## A table of formation energy and density of states at the Fermi level for crystals of two elements

Below are 6 crystals of two elements. For each one the table gives the formation energy and density of states at the Fermi level, as calculated with PBE in GPAW 26.7.0.

```
crystal  structure  formation energy (eV/atom)  DOS at the Fermi level (states/eV per atom)
TaAl2       P6_222                      −0.066                                        0.570
NiTe     NiAs type                      −0.187                                        0.577
MnNi     CsCl type                      −0.025                                        0.811
FeCo     CsCl type                      −0.068                                        0.864
Fe3Ni2        Immm                      −0.014                                        0.899
NbAl2         Fddd                      −0.154                                        1.098
```

The table spans formation energy values from −0.187 eV/atom for NiTe up to −0.014 eV/atom for Fe3Ni2. Knowing the formation energy of a crystal in this set tells you little about its density of states at the Fermi level.